For 13 crystals that contain carbon, the table reports effective electron mass and formation energy as obtained from calculations with r2SCAN. These calculations were carried out in GPAW. The column of mean atomic masses is derived from the formulas, not from the calculations.

| crystal | mean atomic mass (u) | electron mass (mₑ) | formation energy (eV/atom) |
|---|---|---|---|
| SiGeC6 (P-4m2) | 22 | 0.459 | 0.626 |
| CaAs2C (R-3m) | 50 | 0.957 | 0.119 |
| Na4PC4N3 (Fmm2) | 18 | 1.565 | -0.060 |
| CsKPtC2 (P2/m) | 78 | 0.266 | -0.199 |
| Cs2PtC2 (P-3m1) | 97 | 0.340 | -0.223 |
| TiSi2C3 (P6_3mc) | 23 | 0.765 | -0.237 |
| Lu2H2C (I-4m2) | 73 | 1.486 | -0.318 |
| CaAl2C2 (P-3m1) | 24 | 0.397 | -0.384 |
| Sc3C2I (P-3m1) | 48 | 0.504 | -0.935 |
| SnC3O8 (C2) | 24 | 0.718 | -1.087 |
| NaCdCO3F (P-6m2) | 31 | 0.456 | -1.843 |
| K2SrC2O6 (R-3m) | 26 | 0.691 | -2.163 |
| Si3CO8 (P3m1) | 19 | 0.590 | -2.261 |

Across the table, the formation energy is highest for SiGeC6 and lowest for Si3CO8. The two values are 0.626 eV/atom and -2.261 eV/atom. Knowing the formation energy of a crystal in this table says little about its mean atomic mass. A mean formation energy of -1.839 eV/atom is found for the 4 crystals that contain oxygen. The other crystals give a mean of -0.179 eV/atom.